Below are 11 crystals of three elements with their Fermi velocity and density of states near the Fermi level. Each value was computed in VASP at the revPBE level. Geometry relaxation was done separately, using PBE.

```
crystal           mean Fermi velocity (×10⁵ m/s)  DOS within 0.2 eV of the Fermi level (states/eV per atom)
Ca2CdPd (Amm2)                             4.875                                                       0.59
Fe2CoCu (Pmmm)                             2.997                                                       0.88
Ti2CN (R-3m)                               5.847                                                       0.34
Hf2CN (R-3m)                               8.900                                                       0.23
Zr2CN (R-3m)                               8.047                                                       0.26
MnCoPd2 (Pmmm)                             3.046                                                       0.83
Al2NiCu (P4/mmm)                           8.806                                                       0.24
NbMoN2 (P-6m2)                             3.826                                                       0.47
Ba2InBi (Amm2)                             3.096                                                       0.63
TaNbC2 (P-6m2)                             6.202                                                       0.43
Al2PN (R-3m)                               8.005                                                       0.20
```

A higher Fermi velocity usually goes with a lower density of states near the Fermi level in this table. The trend fails for Al2NiCu against Al2PN. Fermi velocity: 8.806 ×10⁵ m/s and 8.005 ×10⁵ m/s. Density of states near the Fermi level: 0.24 states/eV per atom and 0.20 states/eV per atom. The density of states near the Fermi level of Al2NiCu is higher despite the higher Fermi velocity.